This entry records calculated density of states near the Fermi level, mean nearest-neighbour distance, Fermi velocity and formation energy for 8 crystals of three elements. All values were obtained with SG4 as implemented in VASP 6.6.1.

| crystal | structure | DOS within 0.2 eV of the Fermi level (states/eV per atom) | mean nearest-neighbour distance (Å) | mean Fermi velocity (×10⁵ m/s) | formation energy (eV/atom) |
|---|---|---|---|---|---|
| V2GeC | R3m | 0.66 | 2.16 | 3.2 | -0.59 |
| Sc2ZnGa | P4/mmm | 0.67 | 2.87 | 3.5 | -0.54 |
| Sc2AlGa | P4/mmm | 0.42 | 2.89 | 4.0 | -0.55 |
| NbRuGe | P-6m2 | 0.50 | 2.58 | 5.7 | -0.47 |
| TaRuGe | P-6m2 | 0.49 | 2.59 | 5.9 | -0.43 |
| ScTiN2 | R-3m | 0.31 | 2.14 | 6.0 | -1.94 |
| TaNbW2 | Pmmm | 0.71 | 2.77 | 6.6 | -0.06 |
| ScHfN2 | R-3m | 0.22 | 2.23 | 8.8 | -2.02 |

TaNbW2 shows the highest formation energy, -0.06 eV/atom, whereas ScHfN2 shows the lowest, -2.02 eV/atom. A higher formation energy generally goes together with a higher density of states near the Fermi level in this table. Comparing TaRuGe with V2GeC gives a counterexample. The formation energy is higher for TaRuGe (-0.43 eV/atom against -0.59 eV/atom), while the density of states near the Fermi level is lower (0.49 states/eV per atom against 0.66 states/eV per atom). Averaged over the 4 crystals that contain scandium, the formation energy is -1.26 eV/atom. For the others the average is -0.39 eV/atom.